Table: volumes per atom of crystals of space group C2/m

Calculations with LDA in SIESTA gave the volumes per atom listed here. The table holds 9 crystals of space group C2/m. Unlike the other columns, the mean atomic mass is not computed. The formula gives it.

| crystal | volume per atom (Å³) | mean atomic mass (u) |
|---|---|---|
| PtSn3Se8 | 23.8 | 99 |
| TaIr5 | 14.3 | 190 |
| NbWSi4 | 13.7 | 65 |
| Sn2OF5 | 13.6 | 44 |
| TaWSi4 | 13.6 | 80 |
| VWSi4 | 12.8 | 58 |
| TaWC2 | 10.5 | 97 |
| Ti2NbVO8 | 10.3 | 31 |
| Zr2Si3GeN8 | 10.3 | 32 |

Consider VWSi4 12.8 Å³, NbWSi4 13.7 Å³, TaWSi4 13.6 Å³. Here the volume per atom changes direction along the group. As a rule, a larger volume per atom comes with a higher mean atomic mass. The rule is not strict. Compare Sn2OF5 with TaWC2. Sn2OF5 has the larger volume per atom: 13.6 Å³ against 10.5 Å³. Its mean atomic mass is lower, though: 44 u against 97 u.